This step of the workflow collects the maximum shift of a host atom, defect formation energy and outward shift of the neighbours of 8 point defects in crystals that contain sulfur, each calculated with r2SCAN using the unnamed code.

```
crystal	crystal structure	defect	max. shift of a host atom (Å)	defect formation energy (eV)	mean outward shift of neighbours (Å)
Ti3SeS5	–	Ti vacancy (next to 6 S), sheet, cell of 26 atoms	1.39	6.249	0.3
BaZrS3	Pnma	S vacancy (next to 1 Zr), cell of 39 atoms	0.27	3.830	0.3
BaMo6S8	R-3	S vacancy (4-fold site), cell of 29 atoms	0.17	3.516	0.1
MnS	R-3m	Mn vacancy, cell of 27 atoms	0.13	2.783	0.1
Na2Cu4S3	C2/m	Cu-on-Na antisite (13-fold site), cell of 36 atoms	0.17	2.399	0.0
BaS2	C2/c	Ba vacancy, cell of 23 atoms	0.14	2.094	0.0
Hg5Te2S3	R3m	Hg vacancy (site 5 of 5), cell of 29 atoms	0.43	1.250	-0.4
Ba2CuHgS4	P4/mmm	Cu vacancy, cell of 31 atoms	0.09	0.914	0.1
```

The defect formation energy ranges from 0.914 eV for the Cu vacancy in Ba2CuHgS4 to 6.249 eV for the Ti vacancy in Ti3SeS5. In this table, a higher defect formation energy mostly goes along with a larger outward shift of the neighbours. One exception is the Cu-on-Na antisite in Na2Cu4S3 compared with the Cu vacancy in Ba2CuHgS4: its defect formation energy is higher, 2.399 eV against 0.914 eV, but its outward shift of the neighbours of 0.0 Å is smaller than the 0.1 Å of the Cu vacancy in Ba2CuHgS4. Each defect is treated as neutral, and its energy is taken with the pure elements as the source and destination of the exchanged atoms.